The table below lists the bulk modulus, formation energy and minimum optical phonon frequency of 12 crystals that contain sodium, all calculated with PET-OMat-S+D3(BJ) in UPET.

```
crystal     structure  bulk modulus (GPa)  formation energy (eV/atom)  min. optical phonon at Γ (cm⁻¹)
K3Na2Cl5         Immm                  21                       −2.15                               48
CsNaPb2Cl6     P4/mmm                  20                       −1.61                               17
CsNaPb2Br6     P4/mmm                  19                       −1.37                               15
Na2MgSe2         Ibam                  28                       −1.16                               42
Na3SbS3           R3c                  29                       −1.00                               68
Na2CdSe2         Ibam                  27                       −0.88                               50
NaLaMg4P4        P2/m                  58                       −0.87                              107
NaLaMg4As4       P2/m                  52                       −0.83                               81
NaLaMg4Sb4       P2/m                  42                       −0.60                               60
NaLi5Bi2         P3m1                  27                       −0.50                               37
Na3LiGe4         Pnma                  25                       −0.22                               30
NaBeBi       P6_3/mmc                  35                        0.06                               40
```

No crystal in the table has a bulk modulus above that of NaLaMg4P4 (58 GPa) or below that of CsNaPb2Br6 (19 GPa). Crystals with a higher bulk modulus tend to have a higher minimum optical phonon frequency as well, though this is a tendency and not a strict rule.

Take NaBeBi (bulk modulus 35 GPa, minimum optical phonon frequency 40 cm⁻¹) and Na2CdSe2 (bulk modulus 27 GPa, minimum optical phonon frequency 50 cm⁻¹). The first has the higher bulk modulus, but its minimum optical phonon frequency is lower, which goes against the trend. Look at NaLaMg4P4 58 GPa, NaLaMg4As4 52 GPa, NaLaMg4Sb4 42 GPa. One element is swapped for the next one down its group each time, and the bulk modulus decreases at every step.